The data cover 11 films that contain oxygen. For each one the table gives the work function and density of states near the Fermi level. We calculated them with PBEsol, using CP2K. The crystal structures were relaxed with r2SCAN before these calculations.

```
crystal        crystal structure    film  work function (eV)  DOS within 0.2 eV of the Fermi level (states/eV per atom)
Ba2PdO3(001)                Immm  13.2 Å                 2.2                                                        0.1
LiTiO2(001)             I4_1/amd   6.3 Å                 2.4                                                        0.3
HfVO4(010)                  Cmmm   6.6 Å                 5.3                                                        0.3
NbO2(100)                   C2/m  12.2 Å                 2.9                                                        0.4
Zr3O2(10-11)                R-3c  13.8 Å                 3.0                                                        0.5
AuO(001)                    C2/c   7.7 Å                 5.9                                                        0.8
InAuO2(10-10)               R-3m   3.8 Å                 5.7                                                        0.9
BaCuO2(001)                 Cmcm   6.0 Å                 3.0                                                        0.9
Sr2AlO4(001)              I4/mmm   6.2 Å                 4.1                                                        1.1
TiRuO4(100)              P-42_1m   4.6 Å                 6.1                                                        1.1
Pt3O4(111)                 Pm-3n   4.8 Å                 5.5                                                        1.3
```

Crystals with a larger work function mostly have a higher density of states near the Fermi level as well. There are exceptions. One exception is AuO(001). It has a larger work function than Sr2AlO4(001) (5.9 eV against 4.1 eV), but its density of states near the Fermi level is lower (0.8 states/eV per atom against 1.1 states/eV per atom). HfVO4(010) and Zr3O2(10-11) are another exception. HfVO4(010) has the larger work function (5.3 eV against 3.0 eV), but its density of states near the Fermi level is lower: 0.3 states/eV per atom against 0.5 states/eV per atom. The largest work function belongs to TiRuO4(100) (6.1 eV). The smallest work function belongs to Ba2PdO3(001) (2.2 eV).